### Calculated band gaps for crystals that contain fluorine

We calculated the band gaps of 13 crystals that contain fluorine with r2SCAN, using GPAW, and list them in the table. The calculations use crystal structures that had already been relaxed with another method, PBE. The mean atomic mass in the table is not a result of the calculations but follows directly from the formula.

| crystal | mean atomic mass (u) | band gap (eV) |
|---|---|---|
| BaZnBiF (P4/nmm) | 107.67 | 0.00 |
| AgPbOF (P4/nmm) | 87.52 | 1.27 |
| SrAgSeF (P4/nmm) | 73.36 | 1.48 |
| Cs2CdHgF6 (Fm-3m) | 69.28 | 2.48 |
| BiF3 (Pnma) | 66.49 | 5.07 |
| GaCuAsF (I2_12_12_1) | 56.80 | 0.70 |
| InBSeF4 (F-43m) | 40.08 | 0.00 |
| RbAlF4 (P4/mbm) | 31.41 | 7.78 |
| KF (rock salt) | 29.05 | 6.63 |
| AlF3 (ReO3 type) | 20.99 | 8.43 |
| NaF (rock salt) | 20.99 | 6.91 |
| MgF2 (Pa-3) | 20.77 | 7.73 |
| LiF (rock salt) | 12.97 | 9.83 |

The series LiF 9.83 eV, NaF 6.91 eV, KF 6.63 eV changes only one element, each time for the next one down the group, and the band gap drops with every step. The band gap and the mean atomic mass largely run against each other: a larger band gap usually comes with a lower mean atomic mass. One exception is SrAgSeF, which has a larger band gap than InBSeF4 (1.48 eV against 0.00 eV) but a higher mean atomic mass (73.36 u against 40.08 u).